## Crystals that contain rubidium, with calculated mean nearest-neighbour distance and density

Calculated data: mean nearest-neighbour distance and density of 7 crystals that contain rubidium. Method: optB86b-vdW. Program: VASP. The mean atomic mass is not a calculated result. It follows from the formula.

```
crystal         structure  mean nearest-neighbour distance (Å)  mean atomic mass (u)  density (g/cm³)
RbWO3    cubic perovskite                               2.1571                    63              8.3
RbWN2F             P4/mmm                               2.1898                    63              7.6
RbWAs2F            P4/mmm                               2.5280                    88              6.8
RbWP2F             P4/mmm                               2.4882                    70              5.8
RbCoF3             P4/mmm                               2.2174                    40              4.8
RbF             rock salt                               2.8121                    52              3.9
RbH             rock salt                               2.9710                    43              2.7
```

The density mostly runs against the mean nearest-neighbour distance. A larger mean nearest-neighbour distance tends to mean a lower density. Compare RbWAs2F with RbCoF3. RbWAs2F has the larger mean nearest-neighbour distance (2.5280 Å against 2.2174 Å), but its density is higher (6.8 g/cm³ against 4.8 g/cm³). For RbWN2F and RbCoF3, the mean nearest-neighbour distance is close (2.1898 Å, 2.2174 Å). The density is 7.6 g/cm³ for RbWN2F and 4.8 g/cm³ for RbCoF3. Down one group: RbWN2F 2.1898 Å, RbWP2F 2.4882 Å, RbWAs2F 2.5280 Å. The mean nearest-neighbour distance rises at each step.